To get a feel for how such data can be read, we start from a table of 14 crystals of space group P6_3mc. Their maximum atomic spin moments were calculated with PBEsol in VASP 6.6.1. One column needs no calculation at all: the mean atomic mass comes straight from the formula of each crystal.

```
crystal  mean atomic mass (u)  max. spin moment of an atom (μB)
NdAuPb                  182.8                             3.099
DyAuSn                  159.4                             4.620
NdAuSn                  153.3                             3.061
CeHgSn                  153.1                             0.857
DyAuGe                  144.0                             4.638
NdAgSn                  123.6                             3.071
NdCuSn                  108.8                             3.026
Hf2MoC3                  81.5                             0.150
MnInCu4                  70.7                             3.820
MnAg6O4                  69.7                             1.570
CdCu2O3                  47.9                             0.311
CaFeSO                   36.0                             3.296
K6MnO4                   32.1                             4.017
Li6MnO4                  14.6                             4.058
```

Of all the crystals listed, DyAuGe has the largest maximum atomic spin moment (4.638 μB) and Hf2MoC3 the smallest (0.150 μB). Sorting the table by maximum atomic spin moment leaves the values of mean atomic mass in no recognisable order, so the two appear unrelated in this set. When only one element changes, moving down a group of the periodic table, we might expect a steady trend. In the series NdCuSn 3.026 μB, NdAgSn 3.071 μB, NdAuSn 3.061 μB, however, the maximum atomic spin moment neither rises nor falls all the way.